The following table holds the minimum direct gap and mean nearest-neighbour distance of 16 sheets that contain tellurium. Each value was obtained from a WC calculation in SIESTA 5.4.2.

<table>
<tr><th>crystal</th><th>minimum direct gap (eV)</th><th>mean nearest-neighbour distance (Å)</th></tr>
<tr><td>Al4TeSeS2</td><td>1.342</td><td>2.395</td></tr>
<tr><td>Ga4TeSeS2</td><td>1.549</td><td>2.416</td></tr>
<tr><td>W2TeS3</td><td>1.628</td><td>2.462</td></tr>
<tr><td>In4TeSeS2</td><td>1.430</td><td>2.601</td></tr>
<tr><td>MoTeSe</td><td>1.328</td><td>2.617</td></tr>
<tr><td>WTeSe</td><td>1.440</td><td>2.625</td></tr>
<tr><td>InTe</td><td>1.698</td><td>2.816</td></tr>
<tr><td>InSbTeSe2</td><td>1.167</td><td>2.834</td></tr>
<tr><td>Sb4Te3Se2S</td><td>0.993</td><td>2.910</td></tr>
<tr><td>Bi4Te3Se2S</td><td>1.224</td><td>2.981</td></tr>
<tr><td>GeBiSbTe4</td><td>1.005</td><td>2.987</td></tr>
<tr><td>GeSb2Te4</td><td>0.852</td><td>2.989</td></tr>
<tr><td>BiSbTe2Se</td><td>1.008</td><td>2.989</td></tr>
<tr><td>Bi2Te2Se</td><td>1.269</td><td>3.028</td></tr>
<tr><td>CdBi2Te4</td><td>1.124</td><td>3.038</td></tr>
<tr><td>BiSbTe3</td><td>1.058</td><td>3.064</td></tr>
</table>

The minimum direct gap ranges from 0.852 eV for GeSb2Te4 to 1.698 eV for InTe. The mean nearest-neighbour distance mostly falls as the minimum direct gap rises.

InTe and Al4TeSeS2 form an exception. The minimum direct gap of InTe (1.698 eV) is larger than that of Al4TeSeS2 (1.342 eV). Even so, the mean nearest-neighbour distance of InTe (2.816 Å) is larger than that of Al4TeSeS2 (2.395 Å). A further exception appears when Bi2Te2Se is compared with Sb4Te3Se2S. Here Bi2Te2Se shows the larger minimum direct gap (1.269 eV against 0.993 eV). Yet its mean nearest-neighbour distance of 3.028 Å is larger than the 2.910 Å found for Sb4Te3Se2S. A mean minimum direct gap of 1.014 eV holds for the 6 crystals that contain antimony. The rest have a mean of 1.403 eV.